**Density of states near the Fermi level, formation energy and volume per atom for a set of crystals of space group P3m1 that contain phosphorus**

The density of states near the Fermi level, formation energy and volume per atom given here for 7 crystals of space group P3m1 that contain phosphorus are calculated values, obtained with r2SCAN+D3(BJ) in VASP.

<table>
<tr><th>crystal</th><th>DOS within 0.2 eV of the Fermi level (states/eV per atom)</th><th>formation energy (eV/atom)</th><th>volume per atom (Å³)</th></tr>
<tr><td>BSbP2</td><td>0.34</td><td>0.2285</td><td>17.600</td></tr>
<tr><td>In2B2PN3</td><td>0.24</td><td>0.2612</td><td>13.159</td></tr>
<tr><td>Ga2B2PN3</td><td>0.24</td><td>-0.1494</td><td>11.661</td></tr>
<tr><td>GaB2PN2</td><td>0.12</td><td>-0.6772</td><td>9.360</td></tr>
<tr><td>InB2PN2</td><td>0.12</td><td>-0.4957</td><td>10.133</td></tr>
<tr><td>AlB2PN2</td><td>0.11</td><td>-0.7089</td><td>9.070</td></tr>
<tr><td>InBP2</td><td>0.05</td><td>0.0773</td><td>17.888</td></tr>
</table>

In most cases, the formation energy is higher where the volume per atom is larger. An exception is formed by InBP2 and In2B2PN3: InBP2 has the larger volume per atom (17.888 Å³ against 13.159 Å³), yet its formation energy is lower (0.0773 eV/atom against 0.2612 eV/atom).